# Crystals that contain selenium: formation energy and effective electron mass

We compute the formation energy and effective electron mass of 11 crystals that contain selenium with PW91, using SIESTA, and collect the results in the table.

| crystal | formation energy (eV/atom) | electron mass (mₑ) |
|---|---|---|
| Cd7SeS6 (R3m) | -0.67 | 0.107 |
| Rb2K2Se3S3 (Cm) | -0.92 | 0.530 |
| ZnHgSeSO8 (Pm) | -0.98 | 0.377 |
| Sr4GeTe4Se (R3m) | -1.54 | 0.271 |
| La4Se3S2O2 (Amm2) | -2.22 | 0.392 |
| MgCd4Te2Se3 (R3m) | -0.65 | 0.071 |
| Ba4GeTe4Se (R3m) | -1.56 | 0.347 |
| Mg4TeSe2S (Pmm2) | -1.24 | 0.206 |
| MgCd4SeS4 (R3m) | -0.85 | 0.135 |
| ZnIn4CdSe8 (C2) | -0.60 | 0.107 |
| Mg2HgSeS2 (Imm2) | -1.06 | 0.180 |

Where the formation energy is higher, the effective electron mass is usually smaller. An exception is Rb2K2Se3S3, whose formation energy of -0.92 eV/atom is higher than that of Sr4GeTe4Se (-1.54 eV/atom), while its effective electron mass, 0.530 mₑ, is larger than that of Sr4GeTe4Se, 0.271 mₑ. The table places ZnIn4CdSe8 at the top in formation energy, with -0.60 eV/atom, and La4Se3S2O2 at the bottom, with -2.22 eV/atom. Whether all of these crystals can be made lies beyond what such calculations show, and some are known only on paper.